Computed values of maximum gap near the Fermi level and maximum atomic spin moment for point defects in crystals that contain oxygen

Listed here are the maximum gap near the Fermi level and maximum atomic spin moment of 10 point defects in crystals that contain oxygen, each value calculated with AM05 in SIESTA. All calculations start from structures that I relaxed earlier with PBE.

| crystal | crystal structure | defect | max. gap near the Fermi level (eV) | max. spin moment of an atom (μB) |
|---|---|---|---|---|
| AlFe2BiO6 | R3 | Li interstitial, cell of 41 atoms | 0.355 | 3.7 |
| LuVO4 | I4_1/a | V vacancy, cell of 23 atoms | 1.307 | 0.9 |
| ZrHfSi2O8 | I-4m2 | Si vacancy (site 2 of 2), cell of 35 atoms | 3.631 | 0.8 |
| ZrTiPb2O6 | Pmm2 | N-doped, cell of 30 atoms | 1.970 | 0.7 |
| BaSrZr2O6 | I-42m | 8.33% N | 2.358 | 0.6 |
| GeSnO4 | Cmmm | Ge vacancy, cell of 23 atoms | 0.925 | 0.6 |
| Al2O3 | R3m | Al vacancy (6-fold site), cell of 34 atoms | 3.991 | 0.5 |
| AlGaO3 | R-3 | Pb-doped, cell of 40 atoms | 1.760 | 0.2 |
| Li4TiO4 | Cmcm | Sc-doped, cell of 36 atoms | 4.390 | 0.2 |
| HfSiO4 | I-4m2 | Al-doped, +1% biaxial strain in the (001) plane, cell of 24 atoms | 5.218 | 0.1 |

I find that a larger maximum gap near the Fermi level usually goes with a smaller maximum atomic spin moment here. One deviation concerns the Si vacancy in ZrHfSi2O8 and Pb-doped AlGaO3: with 3.631 eV against 1.760 eV, the Si vacancy in ZrHfSi2O8 has the larger maximum gap near the Fermi level, yet its maximum atomic spin moment, 0.8 μB, is larger than the 0.2 μB of Pb-doped AlGaO3.